For this screening we calculated the density, band gap and mean nearest-neighbour distance of 10 crystals of four elements using LDA as implemented in CP2K 2026.2, and the results are collected in the table.

```json
[
  {"crystal": "AlGa2AsP4", "structure": "P-4m2", "density (g/cm³)": 3.6, "band gap (eV)": 0.00, "mean nearest-neighbour distance (Å)": 2.37},
  {"crystal": "InB5P2N4", "structure": "P3m1", "density (g/cm³)": 3.6, "band gap (eV)": 0.00, "mean nearest-neighbour distance (Å)": 1.74},
  {"crystal": "Y2ScAlN4", "structure": "P4mm", "density (g/cm³)": 5.3, "band gap (eV)": 0.00, "mean nearest-neighbour distance (Å)": 2.10},
  {"crystal": "Ga3B2P4N", "structure": "R3m", "density (g/cm³)": 4.2, "band gap (eV)": 0.00, "mean nearest-neighbour distance (Å)": 1.99},
  {"crystal": "ScAlIn2N4", "structure": "P3m1", "density (g/cm³)": 5.4, "band gap (eV)": 1.05, "mean nearest-neighbour distance (Å)": 2.02},
  {"crystal": "GaInTeSe", "structure": "P3m1", "density (g/cm³)": 5.7, "band gap (eV)": 0.28, "mean nearest-neighbour distance (Å)": 2.61},
  {"crystal": "SnPb2SeS2", "structure": "Imm2", "density (g/cm³)": 7.5, "band gap (eV)": 0.00, "mean nearest-neighbour distance (Å)": 2.88},
  {"crystal": "AlSbAsP", "structure": "P3m1", "density (g/cm³)": 4.0, "band gap (eV)": 0.00, "mean nearest-neighbour distance (Å)": 2.47},
  {"crystal": "Al3GaInAs5", "structure": "R3m", "density (g/cm³)": 4.6, "band gap (eV)": 0.48, "mean nearest-neighbour distance (Å)": 2.45},
  {"crystal": "Ga2In2SbAs3", "structure": "Amm2", "density (g/cm³)": 5.6, "band gap (eV)": 0.00, "mean nearest-neighbour distance (Å)": 2.53}
]
```

Sorting the table by mean nearest-neighbour distance shows that the density mostly increases along with it, in the sense that a larger mean nearest-neighbour distance tends to go with a higher density. Compare AlSbAsP with ScAlIn2N4: the mean nearest-neighbour distance is larger for AlSbAsP (2.47 Å against 2.02 Å), while the density is lower (4.0 g/cm³ against 5.4 g/cm³).